The table below lists the formation energy and Fermi velocity of 6 crystals that contain silver, calculated with vdW-DF-cx in VASP 6.6.1.

```
crystal	structure	formation energy (eV/atom)	mean Fermi velocity (×10⁵ m/s)
AgPd	R-3m	-0.0573	6.625
Ag2AuSn	P-6m2	0.0510	11.540
CrAgTe2	P-3m1	-0.0432	4.107
Cu2AgSn	P-6m2	0.1800	8.918
AgAu2Sn	P-6m2	0.0197	8.173
AgPd2Sn	P-6m2	-0.1461	6.653
```

Crystals with a higher formation energy mostly have a higher Fermi velocity as well. CrAgTe2 does not fit this tendency. Its formation energy is higher than that of AgPd2Sn (-0.0432 eV/atom against -0.1461 eV/atom), yet its Fermi velocity is lower (4.107 ×10⁵ m/s against 6.653 ×10⁵ m/s). Of all the crystals listed, Cu2AgSn comes out with the highest formation energy (0.1800 eV/atom), while AgPd2Sn has the lowest (-0.1461 eV/atom).